## Computed band gaps, crystals that contain oxygen

Calculations with HSE12 in the unnamed code gave the band gaps of the 10 crystals that contain oxygen in this table. The structures had been relaxed beforehand with a different method, r2SCAN. Only the mean atomic mass is taken from the formula. The calculations do not supply it.

| crystal | structure | mean atomic mass (u) | band gap (eV) |
|---|---|---|---|
| CaO2 | I4/mmm | 24.0 | 5.62 |
| CaO | rock salt | 28.0 | 5.82 |
| MgGeO3 | Cmcm | 29.0 | 5.28 |
| RuO3 | P6_322 | 37.3 | 0.00 |
| SrNiO3 | P6_3/mmc | 38.9 | 3.56 |
| Sc6O | P-31m | 40.8 | 0.00 |
| Y3NbO7 | Pnma | 42.9 | 5.01 |
| Ti6O | P-31m | 43.3 | 0.00 |
| SrNiS2O | Cmcm | 45.3 | 0.00 |
| Sr2Ni2S5O | Amm2 | 46.9 | 0.00 |

Where the mean atomic mass is higher, the band gap tends to be smaller. The tendency does not hold for Y3NbO7 against RuO3. With a mean atomic mass of 42.9 u against 37.3 u, Y3NbO7 still has a band gap of 5.01 eV, which is larger than the 0.00 eV of RuO3. Y3NbO7 and Ti6O nearly match in mean atomic mass (42.9 u, 43.3 u). In band gap they clearly do not (5.01 eV, 0.00 eV).